**Calculated electron affinity and ionisation energy for sheets that contain selenium**

12 sheets that contain selenium with their electron affinity and ionisation energy, calculated with HSE06@PBE in GPAW. Geometries come from a relaxation with PBE+D3(BJ).

```json
[
  {"crystal": "W2Se3S", "form": "single layer", "electron affinity (eV)": 3.16, "ionisation energy (eV)": 5.29},
  {"crystal": "BiSbTeSe2", "form": "2 layers", "electron affinity (eV)": 4.52, "ionisation energy (eV)": 5.46},
  {"crystal": "Bi2Se3", "form": "3 layers", "electron affinity (eV)": 4.98, "ionisation energy (eV)": 5.70},
  {"crystal": "ZrHf3Se8", "form": "2 layers", "electron affinity (eV)": 4.75, "ionisation energy (eV)": 5.87},
  {"crystal": "ZrHf2Se6", "form": "2 layers", "electron affinity (eV)": 4.72, "ionisation energy (eV)": 5.89},
  {"crystal": "Hf2Se3S", "form": "2 layers", "electron affinity (eV)": 4.73, "ionisation energy (eV)": 6.06},
  {"crystal": "InSe", "form": "turned 180°, Se over Se", "electron affinity (eV)": 4.30, "ionisation energy (eV)": 6.12},
  {"crystal": "In3Se2S", "form": "2 layers", "electron affinity (eV)": 4.34, "ionisation energy (eV)": 6.16},
  {"crystal": "GeAsSe", "form": "single layer", "electron affinity (eV)": 3.45, "ionisation energy (eV)": 6.19},
  {"crystal": "GaSe", "form": "single layer", "electron affinity (eV)": 3.43, "ionisation energy (eV)": 6.28},
  {"crystal": "Sn3Se4S2", "form": "2 layers", "electron affinity (eV)": 5.09, "ionisation energy (eV)": 6.39},
  {"crystal": "HfSn2SeS5", "form": "2 layers", "electron affinity (eV)": 5.32, "ionisation energy (eV)": 6.69}
]
```

The highest ionisation energy belongs to HfSn2SeS5 at 6.69 eV, the lowest ionisation energy to W2Se3S at 5.29 eV. Electron affinity shows no clear dependence on ionisation energy among these crystals. Despite close ionisation energy values of 6.16 eV and 6.19 eV, In3Se2S and GeAsSe differ clearly in electron affinity: 4.34 eV and 3.45 eV.